### Calculated band gap, surface energy and electron affinity of films that contain strontium

In this section we turn to 6 films that contain strontium, whose band gap, surface energy and electron affinity were calculated with PBEsol using GPAW 26.7.0 and are set out in the table below.

```
crystal          crystal structure    film  band gap (eV)  surface energy (J/m²)  electron affinity (eV)
SrF2(111)                 fluorite   6.6 Å           6.41                  0.376                     1.3
NaSrAs(10-10)                P-62m  20.2 Å           0.51                  0.726                     2.3
SrZn2P2(11-20)               P-3m1   4.0 Å           1.51                  0.730                     2.6
SrHf2PbO6(100)               I-42m  11.4 Å           2.93                  1.278                     2.8
SrCaSbI(110)                P4/mmm  13.2 Å           0.33                  0.273                     3.2
SrZn2Sb2(10-11)              P-3m1  13.8 Å           0.25                  0.619                     3.9
```

The band gap and the electron affinity tend to run in opposite directions: where the band gap is larger, the electron affinity is mostly smaller. The tendency does not hold everywhere. Compared with NaSrAs(10-10), SrHf2PbO6(100) has the larger band gap (2.93 eV against 0.51 eV) but an electron affinity that is larger, 2.8 eV against 2.3 eV. The largest electron affinity in the table belongs to SrZn2Sb2(10-11) and the smallest to SrF2(111), the two values being 3.9 eV and 1.3 eV.